Calculated density of states near the Fermi level and maximum atomic spin moment of point defects in crystals that contain nickel

The table below lists the density of states near the Fermi level and maximum atomic spin moment of 10 point defects in crystals that contain nickel, all calculated with r2SCAN in Quantum ESPRESSO. The crystal structures had already been relaxed with PBEsol before these calculations were done.

| crystal | crystal structure | defect | DOS within 0.4 eV of the Fermi level (states/eV per atom) | max. spin moment of an atom (μB) |
|---|---|---|---|---|
| NiRu2 | P-3m1 | 25% Co | 1.2 | 2.03 |
| NiPd | R-3m | 25% Co | 1.1 | 2.26 |
| Ni2Pt | P-3m1 | 25% Al | 0.9 | 0.89 |
| CoNiPt | P3m1 | 25% Cu | 0.9 | 2.13 |
| Fe2Ni5Pt | Cmmm | 25% Ru | 0.6 | 3.39 |
| FeNi3 | Cu3Au type | Fe-on-Ni antisite, cell of 32 atoms | 0.5 | 3.29 |
| FeCoNiPd | Pmmm | 25% Cu | 0.5 | 3.34 |
| MnFe2Ni9 | P4/mmm | 11.1% Li | 0.5 | 3.71 |
| MnNi | CsCl type | 25% Pt | 0.4 | 3.91 |
| AlNi | CsCl type | 12.5% Cr | 0.4 | 2.96 |

On the whole, crystals with a higher density of states near the Fermi level have a smaller maximum atomic spin moment, although the pattern is not perfect. Fe2Ni5Pt with 25% Ru and AlNi with 12.5% Cr are a case where the tendency fails, since Fe2Ni5Pt with 25% Ru has the higher density of states near the Fermi level (0.6 states/eV per atom compared with 0.4 states/eV per atom) but a maximum atomic spin moment that is larger (3.39 μB compared with 2.96 μB). Taking the 4 crystals that contain iron on their own gives a mean density of states near the Fermi level of 0.5 states/eV per atom, while the rest of the table averages 0.8 states/eV per atom.